Distance to the site's neighbours and density of states near the Fermi level for a set of arsenic-doped crystals

We calculated the distance to the site's neighbours and density of states near the Fermi level of 14 arsenic-doped crystals with PBE. The runs were done in GPAW 26.7.0. The table shows the results.

| crystal | crystal structure | defect | mean distance to neighbours (Å) | DOS within 0.4 eV of the Fermi level (states/eV per atom) |
|---|---|---|---|---|
| LiPd3 | Cu3Au type | As-doped, cell of 32 atoms | 2.763 | 0.833 |
| In2SbP | R3m | As-doped, cell of 28 atoms | 2.723 | 0.067 |
| MoSiGe | I4mm | As-doped, cell of 27 atoms | 2.698 | 0.215 |
| PdIrGe | P-62m | As-doped, cell of 27 atoms | 2.669 | 0.675 |
| Ge3Sn | P3m1 | As-doped, cell of 36 atoms | 2.650 | 0.156 |
| Ge7C | P-43m | As-doped, cell of 32 atoms | 2.597 | 0.126 |
| NbReSi | P-62m | As-doped, cell of 27 atoms | 2.588 | 0.512 |
| MnS | rock salt | As-doped, cell of 32 atoms | 2.572 | 0.541 |
| PdSe2 | Pa-3 | As-doped, cell of 24 atoms | 2.539 | 0.555 |
| Si6GeC | P3m1 | As-doped, cell of 32 atoms | 2.395 | 0.136 |
| Si5C | C2/m | As-doped, cell of 24 atoms | 2.389 | 0.129 |
| Si2GeC | P-4m2 | As-doped, cell of 32 atoms | 2.358 | 0.139 |
| CoSi2 | fluorite | As-doped, cell of 24 atoms | 2.342 | 0.344 |
| Si3GeC2 | Cmc2_1 | As-doped, cell of 24 atoms | 2.339 | 0.174 |

There is no clear link between the density of states near the Fermi level and the distance to the site's neighbours here. The 7 crystals that contain silicon have a mean distance to the site's neighbours of 2.444 Å. The others have a mean of 2.645 Å. The largest value of the distance to the site's neighbours is 2.763 Å, for As-doped LiPd3. The smallest is 2.339 Å, for As-doped Si3GeC2.